The band gap and mean nearest-neighbour distance of crystals of space group Pmn2_1

Here we collect calculated values of the band gap and mean nearest-neighbour distance for 7 crystals of space group Pmn2_1. Every value comes from r2SCAN+rVV10 calculations run in VASP.

| crystal | band gap (eV) | mean nearest-neighbour distance (Å) |
|---|---|---|
| GeSnTe2 | 0.2 | 2.85 |
| Sn2SeS | 0.9 | 2.69 |
| In2AsP | 0.5 | 2.57 |
| Al2AsP | 1.7 | 2.39 |
| HfCo2MoSi2 | 0.0 | 2.38 |
| Ga2AsP | 1.6 | 2.37 |
| CdSnO2 | 0.6 | 2.25 |

The band gap ranges from 0.0 eV for HfCo2MoSi2 up to 1.7 eV for Al2AsP. Knowing the mean nearest-neighbour distance of a crystal here tells us little about its band gap. Down the group, the band gap falls steadily: Al2AsP 1.7 eV, Ga2AsP 1.6 eV, In2AsP 0.5 eV. Compare Al2AsP and HfCo2MoSi2: their mean nearest-neighbour distances are almost equal, at 2.39 Å and 2.38 Å, whereas their band gaps differ markedly, at 1.7 eV and 0.0 eV.